The table below lists the volume per atom, shear modulus and transverse speed of sound of 18 crystals of space group Pmn2_1, all of which were calculated with PBEsol in the unnamed code.

| crystal | volume per atom (Å³) | shear modulus (GPa) | transverse speed of sound (km/s) |
|---|---|---|---|
| WMoC | 12.234 | 174 | 3.633 |
| VWC | 11.433 | 167 | 3.740 |
| HfSiO4 | 10.116 | 127 | 4.142 |
| NiRuSi2 | 12.623 | 119 | 4.098 |
| NiPtSi2 | 13.437 | 80 | 2.899 |
| YScO3 | 11.431 | 64 | 3.488 |
| YSc3O6 | 10.821 | 63 | 3.594 |
| MgBi2O6 | 13.361 | 56 | 2.756 |
| TiWO5 | 13.067 | 54 | 3.079 |
| CdBi2O6 | 14.221 | 52 | 2.520 |
| Ge7Sn | 24.232 | 40 | 2.715 |
| GaInS2 | 21.351 | 25 | 2.274 |
| LuTaO4 | 20.958 | 21 | 1.968 |
| ZnAg2SnS4 | 22.243 | 19 | 1.957 |
| In2TeS | 27.446 | 17 | 1.711 |
| CsRbPb2Cl6 | 31.434 | 8 | 1.335 |
| CsRbPb2Br6 | 35.669 | 7 | 1.185 |
| CsRbPb2I6 | 42.811 | 6 | 1.083 |

On the whole, crystals with a larger volume per atom tend to have a lower transverse speed of sound, although the trend is not without exceptions. This tendency does not hold everywhere. NiRuSi2 has a larger volume per atom than YScO3 (12.623 Å³ against 11.431 Å³), yet its transverse speed of sound of 4.098 km/s is higher than the 3.488 km/s of YScO3.

With a volume per atom of 24.232 Å³ against 20.958 Å³ for LuTaO4, Ge7Sn too has the larger volume per atom of its pair, and yet its transverse speed of sound, at 2.715 km/s, is higher than the 1.968 km/s found for LuTaO4. The values CsRbPb2Cl6 31.434 Å³, CsRbPb2Br6 35.669 Å³, CsRbPb2I6 42.811 Å³ show the volume per atom rising with every step down the group of the one element that changes.